For 11 crystals of four elements, the effective hole mass, transverse speed of sound and effective electron mass were calculated with PBEsol in GPAW, and the results are collected in the table.

| crystal | structure | hole mass (mₑ) | transverse speed of sound (km/s) | electron mass (mₑ) |
|---|---|---|---|---|
| AlInB2O6 | R-3 | 2.6 | 4.60 | 0.61 |
| Sr3HfTi2O9 | P-3m1 | 1.2 | 4.23 | 0.59 |
| LuScAl2O6 | P-3m1 | 1.1 | 4.16 | 0.40 |
| Al3SbAsP | P3m1 | 0.2 | 3.20 | 0.33 |
| SnSbClO2 | Cmcm | 0.8 | 2.23 | 0.31 |
| Y2ScInN4 | P4mm | 0.4 | 4.15 | 0.21 |
| Al2CuAgS4 | I-4 | 0.7 | 2.70 | 0.20 |
| MgZn2SeS2 | P3m1 | 0.3 | 2.51 | 0.16 |
| Zn2GaCuS4 | I-42m | 0.4 | 2.87 | 0.15 |
| MgSnAsP | I2_12_12_1 | 0.2 | 2.44 | 0.09 |
| Al3InSb2As2 | Amm2 | 0.1 | 2.60 | 0.07 |

Among these crystals, the transverse speed of sound is highest for AlInB2O6 and lowest for SnSbClO2, at 4.60 km/s and 2.23 km/s respectively. On the whole, the transverse speed of sound and the effective electron mass rise together: where the transverse speed of sound is higher, the effective electron mass is mostly larger too.

One counterexample is Zn2GaCuS4, whose transverse speed of sound of 2.87 km/s is higher than that of SnSbClO2 (2.23 km/s), although its effective electron mass, 0.15 mₑ, is smaller than the 0.31 mₑ of SnSbClO2. Grouping the table shows a mean transverse speed of sound of 3.81 km/s among the 4 crystals that contain oxygen and of 2.92 km/s among the remainder. Sr3HfTi2O9 and Y2ScInN4 have nearly the same transverse speed of sound (4.23 km/s and 4.15 km/s) but clearly different values of the effective electron mass: 0.59 mₑ and 0.21 mₑ.